### Calculated band gap and surface energy of films with (010) faces that contain selenium

The table below lists the band gap and surface energy of 15 films with (010) faces that contain selenium. All values were calculated with PBE in Quantum ESPRESSO.

| crystal | crystal structure | film | band gap (eV) | surface energy (J/m²) |
|---|---|---|---|---|
| CsRbAu2Se2(010) | Amm2 | 7.2 Å | 1.7 | 0.13 |
| CoAuSe4(010) | P2_1/c | 12.0 Å | 0.0 | 0.30 |
| Zn2CdSe2S(010) | Cm | 4.1 Å | 2.3 | 0.23 |
| Mg3Zn3Se5S(010) | Cm | 18.5 Å | 2.0 | 0.35 |
| InSe(010) | Pnnm | 16.7 Å | 0.0 | 0.58 |
| InCuSeS(010) | Cc | 8.1 Å | 0.6 | 0.34 |
| CuBiTeSe(010) | Pmc2_1 | 4.4 Å | 0.8 | 0.11 |
| Pb3TeSe2(010) | C2/m | 13.4 Å | 0.7 | 0.25 |
| SnPb2SeS2(010) | Cm | 8.5 Å | 1.1 | 0.19 |
| BiSb3Te4Se2(010) | Cm | 8.4 Å | 1.0 | 0.23 |
| GaCuSeS(010) | Cc | 3.9 Å | 2.0 | 0.27 |
| Zn5Te2SeS2(010) | Imm2 | 6.2 Å | 1.4 | 0.31 |
| PdSe2(010) | Pa-3 | 12.5 Å | 0.0 | 0.22 |
| Zn3TeSeS(010) | Cm | 6.1 Å | 2.0 | 0.30 |
| CuSbSe2(010) | Pnma | 4.0 Å | 0.6 | 0.12 |

We find no clear connection between the surface energy and the band gap for these crystals.